The following table brings together 11 films that contain aluminium, with band gap and electron affinity for each, as calculated with PBE0@PBE in the program GPAW 26.7.0. These calculations started from structures already relaxed with PBE.

| crystal | crystal structure | film | band gap (eV) | electron affinity (eV) |
|---|---|---|---|---|
| TaAlO4(110) | C2/m | 10.9 Å | 6.4 | 2.24 |
| AlN(110) | zinc blende | 7.8 Å | 4.2 | 2.55 |
| Ga3AlAs4(11-20) | P3m1 | 4.1 Å | 3.2 | 3.10 |
| AlGaIn2N4(11-20) | P3m1 | 6.7 Å | 2.6 | 3.98 |
| Al6Ga4As5P5(100) | – | 8 Å, P at the surface | 2.6 | 3.59 |
| HfAlN2F(11-20) | P-6m2 | 11.6 Å | 2.4 | 2.70 |
| Al2SeS(100) | Pmn2_1 | 9.4 Å | 2.4 | 3.55 |
| GaAlAs2(100) | C2 | 14.2 Å | 2.1 | 3.73 |
| Al2GaP3(010) | Imm2 | 5.8 Å | 1.9 | 4.48 |
| Al2GaAsP2(11-20) | P3m1 | 5.9 Å | 1.8 | 4.49 |
| Al2AsP(010) | Cm | 6.0 Å | 1.7 | 4.59 |

The largest electron affinity in the table belongs to Al2AsP(010), at 4.59 eV, while TaAlO4(110) sits at the other end with 2.24 eV. In most cases, the crystals with the larger band gap turn out to be the ones with the smaller electron affinity. The comparison between AlGaIn2N4(11-20) and HfAlN2F(11-20) breaks the pattern. The band gap is 2.6 eV for AlGaIn2N4(11-20) and 2.4 eV for HfAlN2F(11-20), but the electron affinity of AlGaIn2N4(11-20), 3.98 eV, is larger than the 2.70 eV found for HfAlN2F(11-20). Among the 4 entries that contain phosphorus, the mean electron affinity is 4.29 eV, while for the others it is 3.12 eV.